Table of minimum direct gaps for crystals of space group R3m

This table contains 15 crystals of space group R3m. Their minimum direct gaps were computed with r2SCAN+rVV10 in VASP 6.6.1. The geometries were taken from an earlier relaxation with PBEsol. Unlike the other columns, the mean atomic mass is derived directly from the formula rather than calculated.

```json
[
  {"crystal": "Mg4HgS5", "mean atomic mass (u)": 45.8, "minimum direct gap (eV)": 1.7},
  {"crystal": "Zn3HgPbS5", "mean atomic mass (u)": 76.4, "minimum direct gap (eV)": 1.5},
  {"crystal": "CdZnS2", "mean atomic mass (u)": 60.5, "minimum direct gap (eV)": 1.8},
  {"crystal": "Y2Sc2InN5", "mean atomic mass (u)": 45.3, "minimum direct gap (eV)": 1.6},
  {"crystal": "MgZn2CdO4", "mean atomic mass (u)": 41.4, "minimum direct gap (eV)": 0.8},
  {"crystal": "Y2Sc2GaN5", "mean atomic mass (u)": 40.7, "minimum direct gap (eV)": 1.5},
  {"crystal": "Al3In2N5", "mean atomic mass (u)": 38.1, "minimum direct gap (eV)": 1.3},
  {"crystal": "InBN2", "mean atomic mass (u)": 38.4, "minimum direct gap (eV)": 1.1},
  {"crystal": "Cs2TeBr3Cl3", "mean atomic mass (u)": 82.2, "minimum direct gap (eV)": 2.7},
  {"crystal": "HfSi3C4", "mean atomic mass (u)": 38.8, "minimum direct gap (eV)": 1.7},
  {"crystal": "Y2Sc2AlN5", "mean atomic mass (u)": 36.5, "minimum direct gap (eV)": 1.4},
  {"crystal": "GaAlN2", "mean atomic mass (u)": 31.2, "minimum direct gap (eV)": 3.2},
  {"crystal": "Zn3GaInO6", "mean atomic mass (u)": 43.3, "minimum direct gap (eV)": 1.5},
  {"crystal": "Cd2TeSe", "mean atomic mass (u)": 107.8, "minimum direct gap (eV)": 0.6},
  {"crystal": "Li2IBr", "mean atomic mass (u)": 55.2, "minimum direct gap (eV)": 4.6}
]
```

Values of minimum direct gap extend from 0.6 eV, calculated for Cd2TeSe, up to 4.6 eV, calculated for Li2IBr. No consistent connection is found here between minimum direct gap and mean atomic mass.